For this part of the report, 15 crystals of space group P4/mmm were calculated with rev-vdW-DF2 in CP2K 2026.2, and their density of states near the Fermi level and mean nearest-neighbour distance are given in the table. Unlike the other columns, the mean atomic mass did not come from the calculations, since it follows from the formula alone.

```json
[
  {"crystal": "Cs2ScTlCl6", "DOS within 0.2 eV of the Fermi level (states/eV per atom)": 0.18, "mean nearest-neighbour distance (Å)": 2.8298, "mean atomic mass (u)": 73},
  {"crystal": "Rb2AlTlCl6", "DOS within 0.2 eV of the Fermi level (states/eV per atom)": 0.11, "mean nearest-neighbour distance (Å)": 2.7593, "mean atomic mass (u)": 61},
  {"crystal": "Nb2CuRu", "DOS within 0.2 eV of the Fermi level (states/eV per atom)": 0.79, "mean nearest-neighbour distance (Å)": 2.7281, "mean atomic mass (u)": 88},
  {"crystal": "Ti2PtW", "DOS within 0.2 eV of the Fermi level (states/eV per atom)": 0.63, "mean nearest-neighbour distance (Å)": 2.7213, "mean atomic mass (u)": 119},
  {"crystal": "NbAl6W", "DOS within 0.2 eV of the Fermi level (states/eV per atom)": 0.44, "mean nearest-neighbour distance (Å)": 2.7123, "mean atomic mass (u)": 55},
  {"crystal": "Al2CuRu", "DOS within 0.2 eV of the Fermi level (states/eV per atom)": 0.30, "mean nearest-neighbour distance (Å)": 2.5834, "mean atomic mass (u)": 55},
  {"crystal": "Ba2CuTeO2", "DOS within 0.2 eV of the Fermi level (states/eV per atom)": 0.38, "mean nearest-neighbour distance (Å)": 2.5603, "mean atomic mass (u)": 83},
  {"crystal": "TiGa5Co", "DOS within 0.2 eV of the Fermi level (states/eV per atom)": 0.42, "mean nearest-neighbour distance (Å)": 2.5311, "mean atomic mass (u)": 65},
  {"crystal": "ZrNbCN", "DOS within 0.2 eV of the Fermi level (states/eV per atom)": 0.37, "mean nearest-neighbour distance (Å)": 2.2583, "mean atomic mass (u)": 53},
  {"crystal": "HfNbCN", "DOS within 0.2 eV of the Fermi level (states/eV per atom)": 0.35, "mean nearest-neighbour distance (Å)": 2.2387, "mean atomic mass (u)": 74},
  {"crystal": "Hf3TaN4", "DOS within 0.2 eV of the Fermi level (states/eV per atom)": 0.30, "mean nearest-neighbour distance (Å)": 2.2237, "mean atomic mass (u)": 97},
  {"crystal": "Hf3TiN4", "DOS within 0.2 eV of the Fermi level (states/eV per atom)": 0.36, "mean nearest-neighbour distance (Å)": 2.1878, "mean atomic mass (u)": 80},
  {"crystal": "TiNbCN", "DOS within 0.2 eV of the Fermi level (states/eV per atom)": 0.38, "mean nearest-neighbour distance (Å)": 2.1862, "mean atomic mass (u)": 42},
  {"crystal": "TiNbPb2O6", "DOS within 0.2 eV of the Fermi level (states/eV per atom)": 0.24, "mean nearest-neighbour distance (Å)": 2.1616, "mean atomic mass (u)": 65},
  {"crystal": "ReWO6", "DOS within 0.2 eV of the Fermi level (states/eV per atom)": 0.16, "mean nearest-neighbour distance (Å)": 1.8791, "mean atomic mass (u)": 58}
]
```

Within this set of crystals, density of states near the Fermi level and mean atomic mass showed no clear connection. In the series TiNbCN 0.38 states/eV per atom, ZrNbCN 0.37 states/eV per atom, HfNbCN 0.35 states/eV per atom, only one element changed, moving down a group of the periodic table, and the density of states near the Fermi level decreased at every step.